Volume per atom and transverse speed of sound of crystals of four elements

The table below lists volume per atom and transverse speed of sound for 7 crystals of four elements. All values were calculated with PET-MAD-S 1.6 in UPET.

```
crystal             volume per atom (Å³)  transverse speed of sound (km/s)
Cs2PtCl5F (I4mm)                   29.48                              1.34
SrAu2SiS4 (I222)                   23.66                              1.37
Cs2NaScCl6 (Fm-3m)                 28.89                              2.19
GaIn3Sb2P2 (Cmm2)                  28.57                              2.25
AlGaIn4N6 (P3m1)                   13.96                              3.26
ScAl3Ga2N6 (Cm)                    11.36                              4.78
Sc6GaInN8 (C2)                     11.27                              5.04
```

Transverse speed of sound and volume per atom mostly move in opposite directions. Where the transverse speed of sound is higher, the volume per atom is usually smaller. Cs2NaScCl6 and SrAu2SiS4 go against this. Cs2NaScCl6 has the higher transverse speed of sound, 2.19 km/s against 1.37 km/s. Yet its volume per atom is larger, 28.89 Å³ against 23.66 Å³. The highest transverse speed of sound belongs to Sc6GaInN8, with 5.04 km/s. The lowest belongs to Cs2PtCl5F, with 1.34 km/s.